### Table of mean nearest-neighbour distance, Poisson's ratio, effective electron mass and longitudinal speed of sound, crystals that contain barium

Calculations with r2SCAN in the unnamed code gave mean nearest-neighbour distance, Poisson's ratio, effective electron mass and longitudinal speed of sound for 15 crystals that contain barium. The results are listed below.

<table>
<tr><th>crystal</th><th>structure</th><th>mean nearest-neighbour distance (Å)</th><th>Poisson's ratio</th><th>electron mass (mₑ)</th><th>longitudinal speed of sound (km/s)</th></tr>
<tr><td>BaNb2O6</td><td>P-31m</td><td>2.070</td><td>0.3319</td><td>2.6</td><td>5.3</td></tr>
<tr><td>BaSrHfTiO6</td><td>Pmm2</td><td>2.117</td><td>0.2421</td><td>0.7</td><td>6.5</td></tr>
<tr><td>BaSrZrTiO6</td><td>F-43m</td><td>2.163</td><td>0.2503</td><td>0.7</td><td>7.4</td></tr>
<tr><td>BaZrAg2Te4</td><td>Cmm2</td><td>2.838</td><td>0.2988</td><td>0.6</td><td>2.5</td></tr>
<tr><td>BaO2</td><td>I4/mmm</td><td>1.883</td><td>0.2798</td><td>0.6</td><td>4.8</td></tr>
<tr><td>BaClF</td><td>P4/nmm</td><td>2.843</td><td>0.3056</td><td>0.6</td><td>4.1</td></tr>
<tr><td>Ba2ZrHfO6</td><td>P4/mmm</td><td>2.265</td><td>0.2407</td><td>0.5</td><td>6.5</td></tr>
<tr><td>Ba4I2BrClF4</td><td>I4mm</td><td>2.918</td><td>0.2769</td><td>0.5</td><td>3.2</td></tr>
<tr><td>BaBe3O4</td><td>P-62c</td><td>1.729</td><td>0.2602</td><td>0.5</td><td>7.6</td></tr>
<tr><td>BaZrO3</td><td>cubic perovskite</td><td>2.277</td><td>0.2448</td><td>0.5</td><td>6.9</td></tr>
<tr><td>Ba2SrF6</td><td>P-3m1</td><td>2.579</td><td>0.3144</td><td>0.5</td><td>4.6</td></tr>
<tr><td>BaTaAlPbO6</td><td>F-43m</td><td>2.127</td><td>0.2643</td><td>0.5</td><td>6.1</td></tr>
<tr><td>Ba8As4H2O</td><td>I4/mmm</td><td>2.841</td><td>0.2771</td><td>0.3</td><td>3.6</td></tr>
<tr><td>Ba3Na3BiP2</td><td>P-6</td><td>3.195</td><td>0.2381</td><td>0.3</td><td>3.6</td></tr>
<tr><td>BaSnO3</td><td>cubic perovskite</td><td>2.237</td><td>0.2334</td><td>0.2</td><td>6.4</td></tr>
</table>

A larger mean nearest-neighbour distance mostly goes with a lower longitudinal speed of sound. Compare BaZrO3 and BaO2. For BaZrO3, the mean nearest-neighbour distance is 2.277 Å, for BaO2 it is 1.883 Å. So the mean nearest-neighbour distance of BaZrO3 is larger. But the longitudinal speed of sound of BaZrO3, 6.9 km/s, is higher than that of BaO2, 4.8 km/s.